## Band gaps of crystals of space group I4_1md

Using VASP 6.6.1, the band gaps were calculated at the mBJ level for 10 crystals of space group I4_1md, and the values are summarised in the following table. The geometries were taken from earlier relaxations performed with PBEsol. The column for mean atomic mass requires no calculation, since it is fixed by the formula of each crystal.

| crystal | mean atomic mass (u) | band gap (eV) |
|---|---|---|
| MgZnF4 | 27.61 | 7.744 |
| ZrHfO4 | 55.62 | 5.362 |
| HfSiO4 | 45.10 | 5.256 |
| SiGeO4 | 27.45 | 4.785 |
| TaAlO4 | 45.32 | 4.194 |
| SnSiO4 | 35.13 | 4.144 |
| TaCrO4 | 49.49 | 2.740 |
| TaRhO4 | 57.98 | 2.248 |
| TaAs | 127.94 | 0.000 |
| NbP | 61.94 | 0.000 |

Averaged over the 4 crystals that contain tantalum, the band gap is 2.296 eV. For the other crystals the mean is 4.548 eV. Broadly speaking, the mean atomic mass and the band gap move in opposite directions: where the former is higher, the latter is usually smaller. This tendency is not without exceptions. ZrHfO4 has a higher mean atomic mass than SnSiO4 (55.62 u against 35.13 u), yet its band gap is larger (5.362 eV against 4.144 eV).